Point defects in crystals that contain germanium and their outward shift of the neighbours and maximum shift of a host atom

Below are 9 point defects in crystals that contain germanium. For each, the outward shift of the neighbours and maximum shift of a host atom are given. The values come from GFN1-xTB calculations in tblite.

\begin{tabular}{lrrrr}
\hline
crystal & crystal structure & defect & mean outward shift of neighbours (Å) & max. shift of a host atom (Å) \\
\hline
Ge & P6\_3/mmc & Ge vacancy, +1.2\% biaxial strain in the (0001) plane, cell of 35 atoms & -0.12 & 0.14 \\
Si3Ge4Sn & Pm & Ge vacancy (next to 2 Ge and 2 Sn), cell of 31 atoms & -0.39 & 0.67 \\
Si3Ge5 & Cm & Si-on-Ge antisite (site 4 of 10), cell of 32 atoms & -0.04 & 0.05 \\
Si2Ge3Sn & Cm & Si-on-Ge antisite (next to 1 Ge, 1 Si and 2 Sn), cell of 36 atoms & -0.03 & 0.04 \\
Si3GeSn2 & P3m1 & Si vacancy (next to 3 Ge and 1 Si), cell of 23 atoms & -0.48 & 1.54 \\
SiGe7 & R3m & Ge vacancy (site 3 of 3), +1.6\% biaxial strain in the (111) plane, cell of 31 atoms & -0.04 & 0.26 \\
Ge3Sn & P6\_3mc & Ge-on-Sn antisite, cell of 32 atoms & -0.14 & 0.16 \\
SiGe & Pm & Si-on-Ge antisite (site 1 of 4), cell of 32 atoms & -0.04 & 0.05 \\
Si5GeSn2 & Pmm2 & Si-on-Ge antisite, cell of 32 atoms & -0.06 & 0.14 \\
\hline
\end{tabular}

There is a negative tendency. Where the outward shift of the neighbours is larger, the maximum shift of a host atom is mostly smaller. Not every pair fits. For the Ge vacancy in SiGe7 the outward shift of the neighbours is -0.04 Å and the maximum shift of a host atom is 0.26 Å. For the Ge vacancy in Ge they are -0.12 Å and 0.14 Å. The maximum shift of a host atom of the Ge vacancy in SiGe7 is larger, although its outward shift of the neighbours is larger.

The outward shift of the neighbours is largest for the Si-on-Ge antisite in Si2Ge3Sn, -0.03 Å, and smallest for the Si vacancy in Si3GeSn2, -0.48 Å. Split the table. The 5 crystals that contain tin average -0.22 Å in outward shift of the neighbours. The others average -0.06 Å.